Calculated mean nearest-neighbour distance and density across crystals that contain selenium

Here we have 19 crystals that contain selenium. Their mean nearest-neighbour distance and density were computed with PBEsol, using VASP. The mean atomic mass column is not a result of the calculations but follows from the formula.

| crystal | structure | mean atomic mass (u) | mean nearest-neighbour distance (Å) | density (g/cm³) |
|---|---|---|---|---|
| Cd4P2Se | P-6m2 | 84.4 | 2.50 | 5.184 |
| Zn5Se2S3 | R3m | 58.1 | 2.35 | 4.712 |
| CaMnSeS | R3m | 51.5 | 2.68 | 4.136 |
| SnSe | CsCl type | 98.8 | 3.12 | 7.029 |
| Ag2SeBr6 | Fm-3m | 86.0 | 2.74 | 5.321 |
| Cd8Se3S5 | P3m1 | 81.0 | 2.55 | 5.154 |
| LuSe | NiAs type | 127.0 | 2.81 | 9.707 |
| In2Cu2SeS3 | C2 | 66.5 | 2.35 | 5.119 |
| Sn5TeSe2S2 | R-3m | 94.3 | 2.94 | 6.002 |
| Cd3HgSe4 | Pc | 106.7 | 2.64 | 6.227 |
| MgCdSe2 | Cm | 73.7 | 2.58 | 4.506 |
| Cd6Sn2TeSe7 | Pm | 99.5 | 2.82 | 6.917 |
| Hg5Se2S3 | Cm | 125.7 | 2.57 | 7.770 |
| ZnPb4Se5 | I-4m2 | 128.9 | 2.80 | 6.183 |
| K3SeO4F | I4/mcm | 31.0 | 2.13 | 3.050 |
| ZnSnPb6Te5Se3 | Amm2 | 143.9 | 2.99 | 7.970 |
| Sn4Te3Se | R3m | 117.1 | 2.98 | 6.393 |
| Ge3TeSe2 | Immm | 83.9 | 2.80 | 6.079 |
| Pb7Te6Se | C2/m | 163.9 | 3.16 | 8.332 |

Of all entries, LuSe has the highest density, at 9.707 g/cm³, and K3SeO4F the lowest, at 3.050 g/cm³. There is a clear tendency in the table for a higher mean atomic mass to come with a higher density. Look at ZnPb4Se5 and SnSe to see that the rule is not strict: ZnPb4Se5 has a higher mean atomic mass (128.9 u against 98.8 u), but a lower density (6.183 g/cm³ against 7.029 g/cm³). ZnPb4Se5 is less dense than SnSe even though its atoms are heavier. The reason is that they take up more room, 34.618 Å³ per atom against 23.351 Å³. Likewise, when we compare Ag2SeBr6 with Ge3TeSe2, we see a higher mean atomic mass for Ag2SeBr6 (86.0 u vs. 83.9 u) together with a lower density (5.321 g/cm³ vs. 6.079 g/cm³). Although the atoms of Ag2SeBr6 are heavier than those of Ge3TeSe2, Ag2SeBr6 is the less dense of the two. This comes down to volume per atom: 26.842 Å³ for Ag2SeBr6 against 22.922 Å³ for Ge3TeSe2. For LuSe the mean atomic mass is 127.0 u, for ZnPb4Se5 it is 128.9 u, which is nearly the same. The density, however, is 9.707 g/cm³ for LuSe and 6.183 g/cm³ for ZnPb4Se5. If we split the table, the 3 crystals that contain lead average 7.495 g/cm³ in density, the remaining ones 5.832 g/cm³.